This table lists band gap and mean nearest-neighbour distance for 7 films that contain carbon, all calculated with WC in SIESTA 5.4.2.

| crystal | crystal structure | film | band gap (eV) | mean nearest-neighbour distance (Å) |
|---|---|---|---|---|
| Si2GeC(11-20) | P3m1 | 3.4 Å | 0.00 | 1.940 |
| Si7C(11-20) | P3m1 | 5.4 Å | 0.00 | 2.179 |
| CO2(001) | P4_12_12 | 7.1 Å | 5.12 | 1.334 |
| CdCN2(110) | I-42d | 3.4 Å | 2.75 | 1.457 |
| PbCO3(010) | Pnma | 10.3 Å | 3.20 | 1.546 |
| ZnSnTeC(11-20) | R3m | 7.6 Å | 0.55 | 2.199 |
| Si3C(11-20) | R3m | 9.9 Å | 0.00 | 2.016 |

Crystals with a larger mean nearest-neighbour distance mostly have a smaller band gap. ZnSnTeC(11-20) and Si2GeC(11-20) don't follow the trend. The mean nearest-neighbour distance of ZnSnTeC(11-20) is 2.199 Å, that of Si2GeC(11-20) 1.940 Å, yet ZnSnTeC(11-20) has the larger band gap: 0.55 eV against 0.00 eV. Of all the crystals listed, ZnSnTeC(11-20) comes out with the largest mean nearest-neighbour distance, 2.199 Å, while CO2(001) has the smallest, 1.334 Å.